Films with (001) faces compared by electron affinity and band gap

The table below lists the electron affinity and band gap of 14 films with (001) faces, calculated with SCAN in VASP. Each crystal structure had first been relaxed with PBEsol, and these calculations build on that.

| crystal | crystal structure | film | electron affinity (eV) | band gap (eV) |
|---|---|---|---|---|
| GeO2(001) | rutile | 8.7 Å | 6.4 | 1.07 |
| RbBr(001) | rock salt | 17.0 Å | 1.2 | 4.93 |
| NaCl(001) | rock salt | 14.0 Å | 1.1 | 5.91 |
| LiBr(001) | rock salt | 10.8 Å | 1.1 | 5.82 |
| SnTe(001) | rock salt | 6.3 Å | 3.4 | 0.43 |
| YNbO4(001) | P2/c | 7.9 Å | 3.5 | 3.97 |
| TiO2(001) | Pnma | 4.5 Å | 4.2 | 2.53 |
| Al2O3(001) | C2/m | 10.9 Å | 3.5 | 3.42 |
| Cd2P3I(001) | C2/c | 7.4 Å | 4.6 | 0.34 |
| ZrO2(001) | I4_1/amd | 13.3 Å | 2.5 | 3.64 |
| PbTe(001) | rock salt | 12.9 Å | 3.5 | 1.15 |
| NaF(001) | rock salt | 13.9 Å | 0.6 | 6.59 |
| KF(001) | rock salt | 5.3 Å | 0.4 | 5.93 |
| KI(001) | rock salt | 7.0 Å | 1.3 | 4.77 |

The band gap ranges from 0.34 eV for Cd2P3I(001) up to 6.59 eV for NaF(001). Crystals with a larger band gap mostly have a smaller electron affinity. TiO2(001) and SnTe(001) go against this: TiO2(001) has a band gap of 2.53 eV and SnTe(001) one of 0.43 eV, but the electron affinity is 4.2 eV for TiO2(001) and 3.4 eV for SnTe(001), so that of TiO2(001) is larger.